**Band gap and effective hole mass of crystals of space group Cm**

We calculated band gap and effective hole mass for 11 crystals of space group Cm with PBE+D3(BJ), using GPAW. The table gives the results.

| crystal | band gap (eV) | hole mass (mₑ) |
|---|---|---|
| Hf2Se3S | 0.38 | 0.315 |
| Al2In4Se3S3 | 1.26 | 0.999 |
| Y2Bi2Te3Se3 | 0.89 | 0.369 |
| WMoTe2S2 | 0.45 | 0.868 |
| WMo2Se2S4 | 0.78 | 0.742 |
| W4TeSe7 | 0.82 | 0.894 |
| ZrHf2Se4S2 | 0.38 | 0.274 |
| As2Se2S | 0.69 | 0.364 |
| Mo4Se3S5 | 0.68 | 0.796 |
| Hf4Se5S3 | 0.38 | 0.315 |
| AsPI4N2 | 1.19 | 1.401 |

Of the crystals listed, 3 contain hafnium. Their mean band gap is 0.38 eV, compared with 0.84 eV for the others. Where the band gap is larger, the effective hole mass is mostly larger as well. The trend does not hold for Y2Bi2Te3Se3 and WMoTe2S2. With 0.89 eV against 0.45 eV, the band gap of Y2Bi2Te3Se3 is larger, while its effective hole mass, 0.369 mₑ against 0.868 mₑ, is smaller.